## Computed values of formation energy and minimum direct gap for crystals of space group Fm-3m

Calculations with LDA in VASP gave the formation energy and minimum direct gap of 9 crystals of space group Fm-3m, which are collected in this table.

```
crystal    formation energy (eV/atom)  minimum direct gap (eV)
Ba2ScNbO6                      −3.545                     2.69
NaLaZr2O6                      −3.422                     2.72
KHf2BiO6                       −2.933                     1.02
La2GaBO6                       −2.927                     3.27
NaHf2BiO6                      −2.875                     1.02
Ba2SbPO6                       −2.529                     2.93
LuTaGe2O6                      −2.306                     1.49
K2TiCl6                        −2.001                     1.90
K2SnCl6                        −1.652                     2.06
```

The formation energy ranged from −3.545 eV/atom for Ba2ScNbO6 to −1.652 eV/atom for K2SnCl6. In this set of crystals, the formation energy gave no clear indication of the minimum direct gap.

Similar formation energies did not mean similar minimum direct gaps. KHf2BiO6 and La2GaBO6 had formation energies of −2.933 eV/atom and −2.927 eV/atom but minimum direct gaps of 1.02 eV and 3.27 eV. A mean formation energy of −2.195 eV/atom was found for the 3 crystals that contain potassium, compared with −2.934 eV/atom for the remaining ones.

Not all of the crystals here are known to be makeable. Calculations of this kind did not decide this, and some exist only on paper.